Here we have calculated the density and mean nearest-neighbour distance for 7 crystals that contain silicon, using PBE as the method and Quantum ESPRESSO as the program, and collected the results in a table.

```
crystal              density (g/cm³)  mean nearest-neighbour distance (Å)
HfCo2WSi2 (Pmc2_1)              11.1                               2.3944
HfMoSi (Pnma)                   10.1                               2.5896
Ca2Hg3Si (R-3m)                  8.1                               3.1083
Co2PtRuSi8 (P4/mmm)              6.2                               2.3466
Ge2SiN4 (R3m)                    5.7                               1.8817
SiSn3 (P-4m2)                    5.0                               2.7169
Si7Sn (I-42m)                    3.0                               2.3960
```

If we sort the table by mean nearest-neighbour distance, Ca2Hg3Si comes out on top with 3.1083 Å, and Ge2SiN4 sits at the bottom with 1.8817 Å. The mean nearest-neighbour distance and the density do not seem to follow each other in any clear way for the crystals listed. Looking only at the mean nearest-neighbour distance, we could hardly tell HfCo2WSi2 (2.3944 Å) from Si7Sn (2.3960 Å). Their density, on the other hand, is clearly different, with 11.1 g/cm³ and 3.0 g/cm³.

It is common for PBE to give slightly larger volumes than measured, which in turn makes the densities slightly too low.